We report the change in volume per atom and distance to the site's neighbours of 20 point defects in crystals that contain niobium. Every value results from a calculation with PET-MAD-S 1.6 in UPET.

| crystal | crystal structure | defect | change in volume (%) | mean distance to neighbours (Å) |
|---|---|---|---|---|
| TaNbRu2 | P4/mmm | W-doped, cell of 32 atoms | -0.490 | 2.681 |
| TiTaNbC3 | I4mm | Zr-doped, cell of 30 atoms | 1.174 | 2.279 |
| Nb6C5 | C2/m | 20% B | 0.995 | 2.257 |
| NbO | Pm-3m | 16.7% W | -1.493 | 2.088 |
| NbAl12 | Im-3 | Zn-doped, cell of 26 atoms | -0.452 | 2.840 |
| Nb4AsP3 | C2 | 6.25% Hf | 0.622 | 2.609 |
| Nb2C | Pnma | P-doped, cell of 24 atoms | 2.749 | 2.362 |
| NbMoC2 | P-3m1 | 11.1% Ta | -0.018 | 2.253 |
| NbMo2 | CdI2 type | Sn-doped, cell of 27 atoms | 0.334 | 2.940 |
| TiNbCN | R3m | 14.3% Cl | 3.851 | 2.496 |
| Ta4NbC5 | R-3m | 25% W | -1.423 | 2.200 |
| Nb3Sn | Pm-3n | In-doped, cell of 32 atoms | 0.018 | 2.970 |
| Hf3NbN4 | Pm-3m | Zr-doped, cell of 32 atoms | 0.328 | 2.289 |
| Nb2O5 | Pmmn | 5% Cl | 1.670 | 2.495 |
| Nb3Al | Pm-3n | W-doped, cell of 32 atoms | -0.694 | 2.986 |
| NbSi2 | P6_222 | 11.1% Ta | -0.178 | 2.694 |
| HfNbCN | R3m | 14.3% Zr | 0.295 | 2.287 |
| Nb2WCN2 | P3m1 | O-doped, cell of 24 atoms | -0.049 | 2.256 |
| Nb4V2C3 | C2/m | 12.5% W | 0.163 | 2.112 |
| HfTa2Nb3N6 | Amm2 | Zr-doped, cell of 24 atoms | 0.895 | 2.266 |

The table spans distance to the site's neighbours values between 2.088 Å, for NbO with 16.7% W, and 2.986 Å, for W-doped Nb3Al. We find no clear trend linking the distance to the site's neighbours to the change in volume per atom across these crystals.

TiNbCN with 14.3% Cl and Nb2O5 with 5% Cl show that a similar distance to the site's neighbours (2.496 Å, 2.495 Å) does not imply a similar change in volume per atom (3.851 %, 1.670 %). We split the table into the 9 crystals that contain carbon and the others. Their mean distance to the site's neighbours is 2.278 Å and 2.623 Å, respectively.